Using PET-MAD-S 1.6+D3(BJ) in UPET, we calculated the Debye temperature, volume per atom and density of 9 crystals of space group Amm2, and the results are collected in the table below.

| crystal | elastic Debye temperature (K) | volume per atom (Å³) | density (g/cm³) |
|---|---|---|---|
| Al4SbAs3 | 347.31 | 24.15 | 3.9 |
| ScNbF8 | 419.05 | 11.76 | 4.1 |
| Al2In2SbP3 | 314.43 | 24.73 | 4.2 |
| AlGaB2N4 | 1054.19 | 8.13 | 4.5 |
| NbInF8 | 364.10 | 12.32 | 4.9 |
| Ga4SbAs3 | 302.95 | 23.92 | 5.4 |
| GaInAs2 | 274.77 | 25.13 | 5.5 |
| In4SbAs3 | 212.44 | 29.52 | 5.7 |
| CdCu4HgSn2Te8 | 168.73 | 29.78 | 6.4 |

As a loose trend, the volume per atom is smaller in those crystals whose Debye temperature is higher. One pair that breaks the pattern is Al4SbAs3 and Ga4SbAs3. Although Al4SbAs3 has a higher Debye temperature (347.31 K, compared with 302.95 K for Ga4SbAs3), its volume per atom is larger (24.15 Å³, compared with 23.92 Å³).